Computed density of states near the Fermi level, degree of spin polarisation near the Fermi level and maximum atomic spin moment for crystals that contain vanadium

The table below lists density of states near the Fermi level, degree of spin polarisation near the Fermi level and maximum atomic spin moment for 6 crystals that contain vanadium, calculated with RPBE in GPAW. Before these calculations, all crystal structures were relaxed with PBE+D3(BJ). Mean atomic mass comes from the formula alone, not from the calculations.

```
crystal   structure  DOS within 0.2 eV of the Fermi level (states/eV per atom)  mean atomic mass (u)  degree of spin polarisation (%)  max. spin moment of an atom (μB)
VWSe2S2       P-6m2                                                        0.2                  76.1                             8.94                               0.8
HfVSe3S        P3m1                                                        0.3                  83.1                            67.24                               1.2
VPtS4          P2/m                                                        0.4                  62.4                            74.47                               1.1
VAgP2Se6         C2                                                        0.5                  69.5                            99.74                               1.9
VSe2      CdI2 type                                                        0.6                  69.6                             0.95                               0.5
V2Se2S        P-3m1                                                        0.7                  58.4                            99.83                               1.8
```

Of all entries, V2Se2S has the highest degree of spin polarisation near the Fermi level, at 99.83 %. VSe2 has the lowest, at 0.95 %. As a rule, maximum atomic spin moment and degree of spin polarisation near the Fermi level go up together here: a larger maximum atomic spin moment mostly comes with a higher degree of spin polarisation near the Fermi level. Compare HfVSe3S with VPtS4: maximum atomic spin moment 1.2 μB against 1.1 μB, so HfVSe3S has the larger maximum atomic spin moment. Its degree of spin polarisation near the Fermi level, 67.24 %, is still lower than the 74.47 % of VPtS4.